Crystals of the CsCl type, Fermi velocities

The table gives Fermi velocities for 8 crystals of the CsCl type, calculated with rSCAN in Quantum ESPRESSO 7.5. Before these calculations, all structures had been relaxed with r2SCAN. The mean atomic mass column follows directly from each formula.

```
crystal,mean Fermi velocity (×10⁵ m/s),mean atomic mass (u)
AlNi,8.01,42.8
WMo,6.55,139.9
AlRh,6.08,64.9
AlIr,4.91,109.6
TiW,4.53,115.9
TiMo,4.26,71.9
AlCo,3.76,43.0
NbAg,3.54,100.4
```

AlNi has the highest Fermi velocity in the table, 8.01 ×10⁵ m/s. The lowest belongs to NbAg, with 3.54 ×10⁵ m/s. Mean atomic mass and Fermi velocity show no clear relation in this table. The mean atomic mass hardly separates AlNi (42.8 u) from AlCo (43.0 u). Their Fermi velocities, 8.01 ×10⁵ m/s and 3.76 ×10⁵ m/s, are clearly apart.